Results for crystals that contain tin: density of states near the Fermi level and density

The table below lists the density of states near the Fermi level and density of 9 crystals that contain tin. All values were calculated with r2SCAN in the unnamed code.

| crystal | structure | DOS within 0.2 eV of the Fermi level (states/eV per atom) | density (g/cm³) |
|---|---|---|---|
| TaSn2 | I4/mcm | 0.54 | 10.4 |
| SnBi | I-4m2 | 0.53 | 8.8 |
| InCu4Sn2Sb | I4/mmm | 0.43 | 7.7 |
| Ge2Sn | Pnnm | 0.35 | 6.2 |
| VSnO2 | R-3m | 0.32 | 6.2 |
| Zr2Si3Sn2C3 | R3m | 0.44 | 5.2 |
| Si2GeSnC2 | I-4m2 | 0.08 | 4.9 |
| SiGeSn | P3m1 | 0.02 | 4.7 |
| Sc2Al2SnC2 | R3m | 0.38 | 3.9 |

- As a rule, where the density of states near the Fermi level is higher, the density is higher too.
- The density of states near the Fermi level of Sc2Al2SnC2 is higher than that of VSnO2, 0.38 states/eV per atom compared with 0.32 states/eV per atom, and still its density is lower: 3.9 g/cm³ for Sc2Al2SnC2, 6.2 g/cm³ for VSnO2.
- The 3 crystals that contain germanium have a mean density of states near the Fermi level of 0.15 states/eV per atom, the others one of 0.44 states/eV per atom.
- The density of states near the Fermi level spans from 0.02 states/eV per atom for SiGeSn to 0.54 states/eV per atom for TaSn2.